**Crystals of space group I-4 and their calculated band gaps**

The table gives the band gaps calculated for 8 crystals of space group I-4. The calculations were performed with VASP at the G0W0@PBE level. The structures used here were obtained from a preceding relaxation with PBE. The mean atomic mass is included for reference and is derived from the chemical formula rather than from the calculations.

| crystal | band gap (eV) | mean atomic mass (u) |
|---|---|---|
| GaPSe4 | 2.57 | 69 |
| SnCO4 | 4.64 | 32 |
| ZrHfGe2O8 | 5.76 | 45 |
| SnSiO4 | 5.78 | 35 |
| ZrHfSiGeO8 | 5.95 | 42 |
| GaPO4 | 7.70 | 27 |
| AlPO4 | 8.86 | 20 |
| BPO4 | 10.31 | 18 |

In most cases, the mean atomic mass is lower where the band gap is larger. This tendency does not hold for ZrHfSiGeO8 and SnCO4. Although ZrHfSiGeO8 has the larger band gap of the two (5.95 eV against 4.64 eV), its mean atomic mass, 42 u, is higher than that of SnCO4, 32 u. The smallest band gap is obtained for GaPSe4, with 2.57 eV, and the largest for BPO4, with 10.31 eV. A steady decrease of the band gap is observed down the group in the series BPO4 10.31 eV, AlPO4 8.86 eV, GaPO4 7.70 eV.